## Point defects in crystals that contain gold: distance to the site's neighbours, change in volume per atom and substitution energy

In UPET 0.3.1, with PET-OMAD-S, the distance to the site's neighbours, change in volume per atom and substitution energy were calculated for 10 point defects in crystals that contain gold, and the table reports the results.

| crystal | crystal structure | defect | mean distance to neighbours (Å) | change in volume (%) | substitution energy (eV) |
|---|---|---|---|---|---|
| La2Al6AgAu | P4mm | In-doped, cell of 30 atoms | 2.755 | 1.21 | 0.12 |
| Li3Au | Fm-3m | Mg-doped, cell of 32 atoms | 2.771 | 0.57 | -0.11 |
| Mg3Au | P6_3/mmc | Ga-doped, cell of 32 atoms | 2.949 | 0.28 | 1.03 |
| CaAu2Ge2 | I4/mmm | Al-doped, cell of 25 atoms | 2.504 | -0.18 | -0.38 |
| Au5Sb | R32 | P-doped, cell of 24 atoms | 2.924 | -1.54 | 0.72 |
| ZrAu2 | I4/mmm | Pd-doped, cell of 27 atoms | 2.870 | -0.46 | -0.49 |
| In2CuAu3 | P4mm | Hg-doped, cell of 24 atoms | 2.903 | 1.37 | 0.41 |
| Ni4CuAuSn2 | R-3m | Cd-doped, cell of 32 atoms | 2.778 | -0.15 | 0.67 |
| CuAu | P4/mmm | Pt-doped, cell of 32 atoms | 2.696 | -0.50 | -0.27 |
| AuPd2Sn2 | P3m1 | Al-doped, cell of 30 atoms | 2.621 | -1.40 | -0.65 |

Taken over the whole table, a higher substitution energy is mostly found together with a larger distance to the site's neighbours. An exception is Pd-doped ZrAu2 against In-doped La2Al6AgAu: Pd-doped ZrAu2 has the larger distance to the site's neighbours of the two (2.870 Å against 2.755 Å), yet its substitution energy of -0.49 eV is lower than that of In-doped La2Al6AgAu (0.12 eV).

Nearly equal in distance to the site's neighbours, at 2.771 Å and 2.778 Å, Mg-doped Li3Au and Cd-doped Ni4CuAuSn2 still differ clearly in substitution energy, at -0.11 eV and 0.67 eV. Of all entries, Ga-doped Mg3Au shows the highest substitution energy and Al-doped AuPd2Sn2 the lowest, with 1.03 eV and -0.65 eV respectively. The defects are neutral, and their energies are for atoms exchanged with the pure elements.